Formation energy, shear modulus, density and mean nearest-neighbour distance for a set of crystals that contain aluminium

The table below lists the calculated formation energy, shear modulus, density and mean nearest-neighbour distance of 16 crystals that contain aluminium, obtained with MACE-MPA-0+D3(BJ) in MACE.

| crystal | structure | formation energy (eV/atom) | shear modulus (GPa) | density (g/cm³) | mean nearest-neighbour distance (Å) |
|---|---|---|---|---|---|
| LuSc2AlO6 | P-6m2 | -3.5128 | 67 | 5.40 | 2.01 |
| NbAlO4 | Pnc2 | -2.9164 | 72 | 4.94 | 1.89 |
| ScZn2Al3O8 | Cm | -2.8143 | 74 | 4.40 | 1.90 |
| BaTiAl2O6 | P4/mmm | -2.7622 | 93 | 5.34 | 1.99 |
| MgAlGa3CdO8 | R3m | -2.2993 | 65 | 5.47 | 1.97 |
| Zn2AlGaIn2O8 | C2/m | -2.0206 | 70 | 6.01 | 2.00 |
| AlInCu2O4 | Pnnm | -1.6926 | 52 | 5.77 | 1.90 |
| YScAl2N4 | R-3m | -1.5522 | 133 | 4.85 | 2.15 |
| AlNO4 | P3_121 | -1.1642 | 45 | 2.90 | 1.45 |
| AlGaS3 | C2/m | -0.9666 | 40 | 3.41 | 2.30 |
| AlGa2N3 | Imm2 | -0.9343 | 103 | 5.21 | 1.91 |
| Al6Se5S | Cm | -0.7036 | 22 | 3.36 | 2.41 |
| Al2GaP3 | Imm2 | -0.5217 | 42 | 2.97 | 2.36 |
| Al4Ga2In2Te3Se5 | Pm | -0.4778 | 15 | 4.66 | 2.52 |
| GaAlAs2 | P3m1 | -0.3716 | 33 | 4.46 | 2.46 |
| AlGa4Sb5 | I-4m2 | -0.1070 | 26 | 5.29 | 2.65 |

As a rule, though not without exceptions, a higher formation energy goes with a lower shear modulus in this table. Compare YScAl2N4 with LuSc2AlO6. With -1.5522 eV/atom against -3.5128 eV/atom, YScAl2N4 has the higher formation energy, and still its shear modulus is higher: 133 GPa against 67 GPa. Another exception appears with AlGa2N3 and MgAlGa3CdO8: AlGa2N3 has the higher formation energy (-0.9343 eV/atom against -2.2993 eV/atom), yet its shear modulus is higher than that of MgAlGa3CdO8 (103 GPa against 65 GPa). Splitting the table helps. For the 3 crystals that contain nitrogen, the mean shear modulus is 94 GPa, and for the remaining ones it is 52 GPa.